For 7 crystals of space group P-4m2 that contain phosphorus, we calculated mean nearest-neighbour distance, density and band gap with AM05, using Quantum ESPRESSO. The results are given in the following table. Note on the table: the mean atomic mass follows from the formula and is not an output of the calculations.

| crystal | mean nearest-neighbour distance (Å) | mean atomic mass (u) | density (g/cm³) | band gap (eV) |
|---|---|---|---|---|
| Al4As3P | 2.4303 | 45.46 | 3.39 | 1.3 |
| GaInP2 | 2.4197 | 61.62 | 4.51 | 0.9 |
| Ga4As3P | 2.4224 | 66.83 | 5.03 | 0.7 |
| AlBP2 | 2.1128 | 24.93 | 2.63 | 0.5 |
| In4As3P | 2.6122 | 89.38 | 5.37 | 0.0 |
| Li2MnCoP2 | 2.3347 | 31.62 | 4.03 | 0.0 |
| Li2HfCoP2 | 2.5115 | 52.21 | 5.54 | 0.0 |

When the crystals are compared pairwise, the one with the higher density mostly has the larger mean nearest-neighbour distance too. An exception is found in GaInP2 and Al4As3P. The density is 4.51 g/cm³ for GaInP2 and 3.39 g/cm³ for Al4As3P, so GaInP2 has the higher density, while its mean nearest-neighbour distance, 2.4197 Å, is smaller than that of Al4As3P, 2.4303 Å. The series Al4As3P 2.4303 Å, Ga4As3P 2.4224 Å, In4As3P 2.6122 Å replaces one element by the next one down the same group, and the mean nearest-neighbour distance does not change in a single direction. Among these crystals, In4As3P has the largest mean nearest-neighbour distance (2.6122 Å), while AlBP2 has the smallest (2.1128 Å).